The minimum direct gap, electron affinity and ionisation energy given here for 12 films with (110) faces came from HSE06 calculations run in VASP. The structures used here had first been relaxed with PBEsol.

| crystal | crystal structure | film | minimum direct gap (eV) | electron affinity (eV) | ionisation energy (eV) |
|---|---|---|---|---|---|
| GaCuTe2(110) | I-42d | 6.4 Å | 1.228 | 4.560 | 5.4 |
| LuVO4(110) | I4_1/amd | 7.4 Å | 4.151 | 4.539 | 8.7 |
| BeSnSb2(110) | – | 11 Å, Sb at the surface | 0.672 | 4.529 | 4.8 |
| GeS2(110) | I-42d | 9.8 Å | 3.086 | 4.292 | 7.4 |
| HfTiO4(110) | I4_1md | 9.4 Å | 4.636 | 4.049 | 8.7 |
| AlAgS2(110) | I-42d | 8.0 Å | 3.307 | 3.551 | 6.8 |
| ZnTe(110) | zinc blende | 4.3 Å | 3.232 | 2.611 | 5.8 |
| Cs2Ga2Br3Cl3(110) | Fmm2 | 7.5 Å | 3.659 | 2.544 | 6.2 |
| LiAlH4(110) | P-43m | 5.7 Å | 6.037 | 2.117 | 7.9 |
| KNaLi2Te2(110) | Pmma | 9.3 Å | 2.821 | 1.977 | 4.8 |
| YAl2N3(110) | Cmc2_1 | 15.0 Å | 3.010 | 1.449 | 4.5 |
| CsI(110) | CsCl type | 12.7 Å | 4.418 | 1.205 | 5.6 |

The minimum direct gap ranged from 0.672 eV for BeSnSb2(110) to 6.037 eV for LiAlH4(110). A larger minimum direct gap tended to go with a higher ionisation energy in this table. Not every pair followed it. CsI(110) had a larger minimum direct gap than GeS2(110) (4.418 eV against 3.086 eV), but an ionisation energy of 5.6 eV, which was lower than the 7.4 eV of GeS2(110). YAl2N3(110) compared with GaCuTe2(110) is an exception too. Although the minimum direct gap of YAl2N3(110) is larger (3.010 eV against 1.228 eV), its ionisation energy is lower: 4.5 eV against 5.4 eV.